Gap between filled and empty levels and defect formation energy, calculated for oxygen vacancies in crystals that contain oxygen

For 15 oxygen vacancies in crystals that contain oxygen, gap between filled and empty levels and defect formation energy were calculated with PBEsol in Quantum ESPRESSO 7.5, and the table gives the results.

```
crystal	crystal structure	defect	gap between filled and empty levels (eV)	defect formation energy (eV)
K3Ta2NbO9	P4/mmm	O vacancy (site 1 of 4), cell of 29 atoms	0.000	6.12
Sr2HfTiO6	I4/m	O vacancy (4-fold site), cell of 29 atoms	0.000	6.39
Ir2Pb2O7	Fd-3m	O vacancy (4-fold site), cell of 43 atoms	0.000	0.62
Ga2InCuO4	P-6m2	O vacancy (next to 3 Ga and 1 In), cell of 31 atoms	0.000	4.43
ZrTiPb2O6	P4mm	O vacancy (next to 2 Ti), cell of 29 atoms	0.292	4.67
CoAgO2	R-3m	O vacancy, cell of 27 atoms	0.501	3.07
TiSi3O8	C2/m	O vacancy (site 3 of 3), cell of 35 atoms	0.733	6.13
ScGa2InO6	P-3m1	O vacancy (next to 1 Ga and 3 In), cell of 29 atoms	1.133	4.41
CaMgZnO3	P3m1	O vacancy (next to 3 Mg and 1 Zn), cell of 23 atoms	1.154	5.21
Mg5ZnO6	Cm	O vacancy (site 5 of 6), cell of 35 atoms	1.524	6.35
Mg3ZnO4	Pmm2	O vacancy (site 1 of 4), +0.75% biaxial strain in the (010) plane, cell of 31 atoms	1.730	5.30
SiGeO4	Cmmm	O vacancy (next to 2 Ge and 1 Si), −1.5% biaxial strain in the (001) plane, cell of 23 atoms	2.111	4.96
ScGa3O6	Cm	O vacancy (next to 1 Ga and 2 Sc), cell of 29 atoms	2.170	4.82
Mg2SiGeO6	R3	O vacancy (site 2 of 2), cell of 39 atoms	2.869	5.97
GaBO3	R-3c	O vacancy, cell of 39 atoms	3.065	5.97
```

Split by whether they contain titanium, the crystals give mean gaps between filled and empty levels of 0.342 eV for the 3 that do and 1.355 eV for the others. Across these crystals, gap between filled and empty levels and defect formation energy appear unrelated.